The table below lists the mean nearest-neighbour distance and band gap of 12 sheets that contain antimony. All values were calculated with PBEsol in GPAW.

| crystal | mean nearest-neighbour distance (Å) | band gap (eV) |
|---|---|---|
| Bi4Sb2Te9 | 3.030 | 0.75 |
| ScSn2BiSb2Te8 | 2.972 | 0.72 |
| YGeSbTe4 | 2.930 | 0.00 |
| Ge3Sb6Te9Se2S | 2.896 | 0.19 |
| SrSbSe2Br | 2.860 | 0.00 |
| In3Sb3Te3SeS5 | 2.742 | 0.75 |
| ScSnSbS4 | 2.658 | 0.91 |
| InGe2SbS5 | 2.623 | 0.71 |
| InSb3S6 | 2.616 | 0.77 |
| ScGe2SbS5 | 2.610 | 0.79 |
| GaSb3Te2S4 | 2.600 | 0.52 |
| TaNbSb2Se8 | 2.586 | 0.00 |

Knowing the mean nearest-neighbour distance of a crystal in this table says little about its band gap. Splitting the table by whether the crystals contain selenium gives 4 crystals with a mean band gap of 0.23 eV, and a mean of 0.65 eV for the rest.